Table of density of states near the Fermi level, density, volume per atom and formation energy for crystals that contain vanadium

For 12 crystals that contain vanadium, the table gives the density of states near the Fermi level, density, volume per atom and formation energy as calculated with r2SCAN in VASP.

```
crystal     structure  DOS within 0.2 eV of the Fermi level (states/eV per atom)  density (g/cm³)  volume per atom (Å³)  formation energy (eV/atom)
Ta3V3C2N           P3                                                       0.41           11.083                 12.21                      -0.743
V2FeW         Heusler                                                       0.41           10.873                 13.04                       0.029
HfVMo2N4         Pmm2                                                       0.31            9.921                  9.99                      -0.987
LuVPb2O6       P4/mmm                                                       0.16            9.039                 13.53                      -2.185
ThV2H2         P6/mmm                                                       0.85            8.754                 12.74                       0.043
HfTi2V2N5        R-3m                                                       0.49            7.707                  9.61                      -1.642
V3Sb2            R-3m                                                       0.79            7.394                 17.80                      -0.206
V3Sn         P6_3/mmc                                                       1.16            7.319                 15.40                      -0.062
Ti3VC2N2          R3m                                                       0.40            5.348                  9.57                      -1.368
Ti2V2Si3Ge         Pm                                                       0.63            5.184                 14.19                      -0.526
VWO5             I4mm                                                       0.32            4.512                 16.55                      -2.246
VZnCu2S4          I-4                                                       0.31            4.184                 18.44                      -0.744
```

Where the formation energy is higher, the density of states near the Fermi level is usually higher too. Compare VZnCu2S4 and HfTi2V2N5: the formation energy of VZnCu2S4 is higher (-0.744 eV/atom against -1.642 eV/atom), but its density of states near the Fermi level is lower (0.31 states/eV per atom against 0.49 states/eV per atom). V2FeW also deviates. Its formation energy of 0.029 eV/atom is higher than the -0.526 eV/atom of Ti2V2Si3Ge, but its density of states near the Fermi level of 0.41 states/eV per atom is lower than the 0.63 states/eV per atom of Ti2V2Si3Ge. Of all entries, V3Sn has the highest density of states near the Fermi level (1.16 states/eV per atom) and LuVPb2O6 the lowest density of states near the Fermi level (0.16 states/eV per atom).